Below are PBEsol values of mean nearest-neighbour distance, elastic constant C13 and shear modulus for 9 crystals of space group P-4m2, all calculated with GPAW.

| crystal | mean nearest-neighbour distance (Å) | C13 (GPa) | shear modulus (GPa) |
|---|---|---|---|
| CsKCdSe2 | 2.9976 | 19.34 | 8.61 |
| ScAlP2 | 2.4277 | 63.73 | 10.29 |
| Hg4Te3Se | 2.7685 | 38.79 | 13.63 |
| HgCdSe2 | 2.6393 | 46.65 | 14.68 |
| Cd2TeS | 2.6122 | 44.15 | 15.34 |
| GaAgTe2 | 2.6746 | 43.57 | 16.41 |
| Cd2SeS | 2.5536 | 51.22 | 16.55 |
| GaAgSe2 | 2.4863 | 55.03 | 18.06 |
| GaTlSb2 | 2.7185 | 34.37 | 20.54 |

CsKCdSe2 has the largest mean nearest-neighbour distance (2.9976 Å) and ScAlP2 the smallest mean nearest-neighbour distance (2.4277 Å). Across the table, a higher elastic constant C13 generally occurs with a smaller mean nearest-neighbour distance. Hg4Te3Se runs against this trend: its elastic constant C13 is higher than that of GaTlSb2 (38.79 GPa against 34.37 GPa), yet its mean nearest-neighbour distance is larger (2.7685 Å against 2.7185 Å).